A table of crystals of space group P3m1 with their band gap and Debye temperature

This table holds calculated band gap and Debye temperature for 11 crystals of space group P3m1. The method was PBEsol, run in CP2K.

```
crystal  band gap (eV)  elastic Debye temperature (K)
LaLuO3             4.0                            262
SrAlSiH            0.5                            457
Si5Ge              0.4                            548
SiGe2              0.4                            407
Si5Sn              0.0                            443
WMoN2              0.0                            397
CdGeSbN            0.0                            221
Si5C               0.0                            625
TaSi2B             0.0                            425
RuWN2              0.0                            411
AlWN2              0.0                            508
```

Of all the crystals here, Si5C has the highest Debye temperature: 625 K. At the other end sits CdGeSbN, with 221 K. There is no clear link between band gap and Debye temperature in this table. Take the averages. The 6 crystals that contain silicon come to 484 K in Debye temperature, and the rest to 360 K.